### Electron affinity, ionisation energy and minimum direct gap of films that contain arsenic

So what we're looking at is electron affinity, ionisation energy and minimum direct gap for 14 films that contain arsenic, all calculated with r2SCAN+D3(BJ) in GPAW. One thing to keep in mind: the structures were relaxed beforehand with a different method, PBEsol.

```
crystal               crystal structure                    film  electron affinity (eV)  ionisation energy (eV)  minimum direct gap (eV)
Al2Ga2In2Sb3As3(100)                  –  8 Å, Sb at the surface                     4.0                   4.534                     0.75
InAs(110)                   zinc blende                   6.5 Å                     4.5                   5.112                     1.17
Li2AlAuAs2(11-20)                   R3m                   8.5 Å                     3.4                   4.189                     1.17
Al3AsP2(11-20)                     P3m1                   9.8 Å                     4.6                   5.834                     1.33
Ga2InAs2P(100)                    I-4m2                   8.1 Å                     4.0                   5.146                     1.40
AlGa2As3(11-20)                    P3m1                  10.1 Å                     4.3                   5.343                     1.44
AlGaInAs3(100)                        –  8 Å, As at the surface                     4.0                   5.262                     1.51
GaIn2AsP2(100)                     Imm2                   8.2 Å                     3.9                   5.335                     1.59
GaInAsN(11-20)                     P3m1                   3.6 Å                     3.7                   5.376                     1.66
In2AsP(11-20)                      P3m1                   8.4 Å                     3.8                   5.472                     1.67
Ga3As2P(100)                      I-4m2                   7.9 Å                     4.0                   5.322                     1.69
Al2GaAs3(100)                     I-4m2                   8.0 Å                     4.1                   5.530                     1.94
AlGa4As5(100)                      Imm2                   4.0 Å                     3.6                   5.570                     1.95
Al2GaAs2P(11-20)                   P3m1                   4.0 Å                     3.7                   5.866                     2.39
```

Among these crystals, Al2GaAs2P(11-20) has the largest minimum direct gap, 2.39 eV, while Al2Ga2In2Sb3As3(100) has the smallest, 0.75 eV. A crystal with a higher ionisation energy here usually also has a larger minimum direct gap, though it isn't a strict rule. Not every crystal fits, though. Al3AsP2(11-20) has an ionisation energy of 5.834 eV against 5.322 eV for Ga3As2P(100), but its minimum direct gap, at 1.33 eV, is smaller than the 1.69 eV of Ga3As2P(100). For Al3AsP2(11-20) and Al2GaAs2P(11-20) the ionisation energy hardly differs (5.834 eV and 5.866 eV), while the minimum direct gap clearly does (1.33 eV and 2.39 eV).